Gathered in the table are 16 crystals that contain oxygen, together with their minimum direct gaps as calculated with VASP 6.6.1 using PBEsol. The crystal structures used here had previously been relaxed with PBE. Only the mean atomic mass is independent of the calculations, being determined by the formula alone.

```
crystal	structure	minimum direct gap (eV)	mean atomic mass (u)
HfGeO4	P2/c	3.74	52.5
NaAlO2	Pna2_1	3.72	20.5
HfPbO2F2	R3m	3.49	75.9
Si2SnO6	C2/c	3.00	30.1
ScAlBi2O6	R3	2.98	58.6
Zr3TiO8	C222	2.88	37.5
Li6TeO6	R-3	2.64	20.4
SrCaTi2O6	P4/mmm	2.04	31.9
HfAl2PbO6	P-3m1	1.66	53.6
BaSrTiPbO6	Pmm2	1.45	57.6
WO3	P-42_1m	1.19	58.0
LaInCu2O4	C2/m	1.13	55.6
NiO2	Fd-3m	1.11	30.2
In2O3	Pbcn	0.73	55.5
Zn2GaIn3O8	Cm	0.71	48.1
GeSnO4	Cmmm	0.64	42.6
```

GeSnO4 has the smallest minimum direct gap in the table, 0.64 eV, whereas that of HfGeO4, 3.74 eV, is the largest. The mean atomic masses do not follow the minimum direct gaps in any recognisable way across these crystals. For the 3 crystals that contain indium, the mean minimum direct gap comes to 0.86 eV, and for the remaining crystals to 2.35 eV.